Calculations with PBEsol in GPAW 26.7.0 yield the ionisation energy and minimum direct gap of 12 films with (11-20) faces that contain arsenic, which the table collects. All structures used here had first been relaxed with PBE.

```
crystal            crystal structure    film  ionisation energy (eV)  minimum direct gap (eV)
Ga2SbAs(11-20)                  P3m1  10.6 Å                   4.850                    0.718
In2AsP(11-20)                    R3m   8.6 Å                   5.098                    0.962
Cd2AsBr(11-20)                  P3m1   4.5 Å                   5.496                    2.172
Ga3AsP2(11-20)                  P3m1   7.9 Å                   5.264                    1.527
AlInSbAs(11-20)                  R3m   8.8 Å                   4.985                    0.896
Al2GaSb2As(11-20)               P3m1   6.4 Å                   4.890                    0.283
Al3SbAs2(11-20)                 P3m1   8.3 Å                   5.143                    1.155
GaInAs2(11-20)                  P3m1   4.2 Å                   5.468                    1.738
AlIn2AsP2(11-20)                P3m1   8.3 Å                   5.344                    1.351
Al2GaAsP2(11-20)                P3m1   7.9 Å                   5.492                    1.418
CaGa2As2(11-20)                 R-3m   8.1 Å                   3.753                    0.230
Ga2AsP(11-20)                   P3m1   4.0 Å                   5.558                    1.942
```

- No crystal here exceeds Ga2AsP(11-20) in ionisation energy, and none falls below CaGa2As2(11-20).
- In most cases, where the minimum direct gap is larger, the ionisation energy is higher too.
- Ga2SbAs(11-20) and Al2GaSb2As(11-20) go against this tendency: Ga2SbAs(11-20) has the larger minimum direct gap of the two (0.718 eV against 0.283 eV), yet its ionisation energy, 4.850 eV, is lower than that of Al2GaSb2As(11-20), 4.890 eV.